We calculated the longitudinal speed of sound, Poisson's ratio and volume per atom of 8 crystals of space group P3m1 that contain nitrogen with PET-MAD-S 1.6. The runs were done in UPET 0.3.1. The table below collects the results.

| crystal | longitudinal speed of sound (km/s) | Poisson's ratio | volume per atom (Å³) |
|---|---|---|---|
| Al3GaB2N6 | 9.8 | 0.3019 | 9.12 |
| Al6PN5 | 9.6 | 0.2654 | 11.68 |
| AlGa4BN6 | 7.6 | 0.3348 | 10.32 |
| TiWCN | 7.1 | 0.2006 | 10.29 |
| Hf2TaNbN4 | 6.1 | 0.2031 | 11.04 |
| HfTiTaN3 | 5.8 | 0.2849 | 10.63 |
| Ga3As2N | 5.0 | 0.2918 | 18.79 |
| Ga3SbPN | 4.7 | 0.3250 | 19.64 |

The volume per atom spans from 9.12 Å³ for Al3GaB2N6 to 19.64 Å³ for Ga3SbPN. Crystals with a larger volume per atom tend to have a lower longitudinal speed of sound. The trend is not strict. An exception appears for Al6PN5 and TiWCN. Their volumes per atom are 11.68 Å³ and 10.29 Å³, so the volume per atom of Al6PN5 is larger. Their longitudinal speeds of sound are 9.6 km/s and 7.1 km/s, so the longitudinal speed of sound of Al6PN5 is higher. The mean volume per atom is 10.37 Å³ over the 3 crystals that contain aluminium. It is 14.08 Å³ over the remaining crystals.